### Point defects in crystals that contain mercury: outward shift of the neighbours and maximum shift of a host atom

For 18 point defects in crystals that contain mercury, the outward shift of the neighbours and maximum shift of a host atom were calculated with PBEsol using Quantum ESPRESSO, and the results are given below.

```json
[
  {"crystal": "Cd3Hg2Te3Se2", "crystal structure": "R3m", "defect": "Te-on-Se antisite (next to 4 Cd), cell of 30 atoms", "mean outward shift of neighbours (Å)": 0.133, "max. shift of a host atom (Å)": 0.15},
  {"crystal": "Hg2SeS", "crystal structure": "P-4m2", "defect": "Hg vacancy, cell of 31 atoms", "mean outward shift of neighbours (Å)": -0.220, "max. shift of a host atom (Å)": 0.32},
  {"crystal": "HgS", "crystal structure": "wurtzite", "defect": "Hg-on-S antisite, cell of 36 atoms", "mean outward shift of neighbours (Å)": 0.256, "max. shift of a host atom (Å)": 0.31},
  {"crystal": "Cd3HgSeS3", "crystal structure": "P3m1", "defect": "Hg vacancy, cell of 31 atoms", "mean outward shift of neighbours (Å)": -0.158, "max. shift of a host atom (Å)": 0.26},
  {"crystal": "Cd2HgTe3", "crystal structure": "I-4m2", "defect": "Te vacancy (next to 2 Cd and 2 Hg), cell of 29 atoms", "mean outward shift of neighbours (Å)": -0.133, "max. shift of a host atom (Å)": 0.95},
  {"crystal": "HgSe", "crystal structure": "zinc blende", "defect": "Hg-on-Se antisite, cell of 32 atoms", "mean outward shift of neighbours (Å)": 0.213, "max. shift of a host atom (Å)": 0.21},
  {"crystal": "Cd3Hg3Se4S2", "crystal structure": "P3m1", "defect": "Hg vacancy (site 1 of 3), cell of 35 atoms", "mean outward shift of neighbours (Å)": -0.072, "max. shift of a host atom (Å)": 0.28},
  {"crystal": "Hg6Te5S", "crystal structure": "P3m1", "defect": "S-on-Hg antisite (site 1 of 6), cell of 36 atoms", "mean outward shift of neighbours (Å)": -0.032, "max. shift of a host atom (Å)": 0.57},
  {"crystal": "HgSiN2", "crystal structure": "R3m", "defect": "Hg vacancy, cell of 27 atoms", "mean outward shift of neighbours (Å)": -0.131, "max. shift of a host atom (Å)": 0.27},
  {"crystal": "CdHg3Se4", "crystal structure": "P-42m", "defect": "Cd vacancy, −0.5% biaxial strain in the (001) plane, cell of 31 atoms", "mean outward shift of neighbours (Å)": -0.273, "max. shift of a host atom (Å)": 0.27},
  {"crystal": "LaTlHg2", "crystal structure": "Heusler", "defect": "Tl vacancy, cell of 31 atoms", "mean outward shift of neighbours (Å)": -0.280, "max. shift of a host atom (Å)": 0.28},
  {"crystal": "Hg6Te5Se", "crystal structure": "P3m1", "defect": "Hg vacancy (site 2 of 6), cell of 35 atoms", "mean outward shift of neighbours (Å)": -0.306, "max. shift of a host atom (Å)": 0.32},
  {"crystal": "Zr3Hg", "crystal structure": "Pm-3n", "defect": "Zr vacancy, cell of 31 atoms", "mean outward shift of neighbours (Å)": -0.028, "max. shift of a host atom (Å)": 0.22},
  {"crystal": "CdHgS2", "crystal structure": "P-4m2", "defect": "Hg-on-S antisite, cell of 32 atoms", "mean outward shift of neighbours (Å)": 0.275, "max. shift of a host atom (Å)": 0.43},
  {"crystal": "Cd5HgTeSe5", "crystal structure": "P3m1", "defect": "Cd vacancy (site 1 of 5), cell of 35 atoms", "mean outward shift of neighbours (Å)": -0.418, "max. shift of a host atom (Å)": 0.43},
  {"crystal": "CdHg2Te3", "crystal structure": "P3m1", "defect": "Cd vacancy, cell of 23 atoms", "mean outward shift of neighbours (Å)": -0.267, "max. shift of a host atom (Å)": 0.32},
  {"crystal": "Hg6Te3Se2S", "crystal structure": "P3m1", "defect": "Se vacancy (site 1 of 2), cell of 35 atoms", "mean outward shift of neighbours (Å)": 0.012, "max. shift of a host atom (Å)": 1.85},
  {"crystal": "CdHg3Te4", "crystal structure": "P-43m", "defect": "Te vacancy, cell of 31 atoms", "mean outward shift of neighbours (Å)": -0.460, "max. shift of a host atom (Å)": 0.88}
]
```

The maximum shift of a host atom and the outward shift of the neighbours show no clear relation in this table. Averaged over the 8 crystals that contain tellurium, the maximum shift of a host atom is 0.68 Å. For the rest it is 0.29 Å. Of all entries, the Se vacancy in Hg6Te3Se2S has the largest maximum shift of a host atom (1.85 Å) and the Te-on-Se antisite in Cd3Hg2Te3Se2 the smallest (0.15 Å).